The table lists formation energy, density and net spin moment per atom for 10 crystals that contain iron, calculated with PBEsol in GPAW. The mean atomic mass is not a calculated result. It follows from the formula.

```
crystal    structure  formation energy (eV/atom)  density (g/cm³)  net moment per atom (μB)  mean atomic mass (u)
Fe9Pd2Pt      P4/mmm                        0.05           10.075                     2.091                    76
Fe4Co5Ni        Cmmm                        0.03            8.750                     1.964                    58
TaFe            Cmmm                        0.01           13.832                     0.000                   118
FeMoBiP         P3m1                       -0.03           10.023                     0.348                    98
Fe3Si       P6_3/mmc                       -0.30            7.559                     1.158                    49
FeCo3Si4          R3                       -0.67            6.687                     0.113                    43
BaFe2S4       P6_322                       -0.86            3.643                     0.000                    54
InFe3O6           R3                       -1.31            5.968                     0.500                    38
FeAgF4          Cmmm                       -1.67            4.709                     0.000                    40
LaFeBi2O6         R3                       -1.70            7.989                     0.500                    71
```

In most cases, the higher the density, the higher the mean atomic mass. Against the tendency: density 6.687 g/cm³ for FeCo3Si4 and 3.643 g/cm³ for BaFe2S4, mean atomic mass 43 u and 54 u. The mean atomic mass of FeCo3Si4 is thus lower despite its higher density. BaFe2S4 is less dense than FeCo3Si4 although its atoms are heavier. Its volume per atom is 24.6 Å³, against 10.7 Å³ for FeCo3Si4. Since density is mean atomic mass divided by volume per atom, this accounts for the difference.